For 13 crystals that contain hydrogen, the minimum direct gaps were computed with HSE06@PBE in GPAW. The table shows them. The crystal structures had been relaxed with LDA before these calculations. The mean atomic mass in the table is not a calculated result. It follows from the formula.

| crystal | structure | minimum direct gap (eV) | mean atomic mass (u) |
|---|---|---|---|
| Na2TeH2O | Pm | 2.7 | 31.93 |
| InHO2 | Pa-3 | 3.5 | 36.96 |
| KNaH2 | P4/mmm | 3.7 | 16.03 |
| InHO2 | Pnnm | 3.8 | 36.96 |
| InHO2 | Pmn2_1 | 3.8 | 36.96 |
| Na2H2SeO | Pm | 3.9 | 23.83 |
| CsCaH3 | cubic perovskite | 4.2 | 35.20 |
| AlAgH2CO5 | Imma | 4.7 | 22.89 |
| Na2H2SO | Pm | 4.7 | 16.01 |
| NaAlH2CO5 | Imma | 7.5 | 14.40 |
| LiAlH2CO5 | Imma | 7.5 | 12.79 |
| H4NF | P6_3mc | 8.5 | 6.17 |
| KHF2 | I4/mcm | 9.8 | 19.53 |

There is a tendency for the minimum direct gap to be smaller in crystals whose mean atomic mass is higher. CsCaH3 and KNaH2 go against this. The mean atomic mass of CsCaH3 is higher (35.20 u against 16.03 u), but its minimum direct gap is larger (4.2 eV against 3.7 eV).

The minimum direct gap is largest for KHF2 (9.8 eV) and smallest for Na2TeH2O (2.7 eV). Averaged over the 3 crystals that contain indium, the minimum direct gap is 3.7 eV, against 5.7 eV for the rest.